Computed density of states near the Fermi level and degree of spin polarisation near the Fermi level across crystals of three elements

Here we collect 12 crystals of three elements and their density of states near the Fermi level and degree of spin polarisation near the Fermi level. Every value was calculated with LDA, using SIESTA 5.4.2. We relaxed the structures with r2SCAN first and then ran the calculations on them.

```json
[
  {"crystal": "TiSbO3", "structure": "R3m", "DOS within 0.2 eV of the Fermi level (states/eV per atom)": 0.722, "degree of spin polarisation (%)": 91.1},
  {"crystal": "AlCoAg", "structure": "half-Heusler", "DOS within 0.2 eV of the Fermi level (states/eV per atom)": 1.830, "degree of spin polarisation (%)": 72.0},
  {"crystal": "Co6NiPd", "structure": "Pmm2", "DOS within 0.2 eV of the Fermi level (states/eV per atom)": 1.024, "degree of spin polarisation (%)": 68.6},
  {"crystal": "BaMn3O4", "structure": "Cmmm", "DOS within 0.2 eV of the Fermi level (states/eV per atom)": 0.475, "degree of spin polarisation (%)": 56.6},
  {"crystal": "TiNbO4", "structure": "I-4m2", "DOS within 0.2 eV of the Fermi level (states/eV per atom)": 0.717, "degree of spin polarisation (%)": 54.1},
  {"crystal": "Co6NiPt", "structure": "P-6m2", "DOS within 0.2 eV of the Fermi level (states/eV per atom)": 0.752, "degree of spin polarisation (%)": 53.5},
  {"crystal": "FeHO2", "structure": "Pmn2_1", "DOS within 0.2 eV of the Fermi level (states/eV per atom)": 1.064, "degree of spin polarisation (%)": 52.4},
  {"crystal": "Co3NiRu", "structure": "R3m", "DOS within 0.2 eV of the Fermi level (states/eV per atom)": 1.359, "degree of spin polarisation (%)": 37.3},
  {"crystal": "MnNi6Pd", "structure": "P4/mmm", "DOS within 0.2 eV of the Fermi level (states/eV per atom)": 1.587, "degree of spin polarisation (%)": 32.6},
  {"crystal": "Sr2MnO3", "structure": "Immm", "DOS within 0.2 eV of the Fermi level (states/eV per atom)": 0.197, "degree of spin polarisation (%)": 28.1},
  {"crystal": "Co6NiRu", "structure": "Pmm2", "DOS within 0.2 eV of the Fermi level (states/eV per atom)": 1.213, "degree of spin polarisation (%)": 16.5},
  {"crystal": "Mn2Pd5Pt", "structure": "P4/mmm", "DOS within 0.2 eV of the Fermi level (states/eV per atom)": 1.034, "degree of spin polarisation (%)": 2.9}
]
```

In this table the density of states near the Fermi level and the degree of spin polarisation near the Fermi level do not seem to be related in any clear way.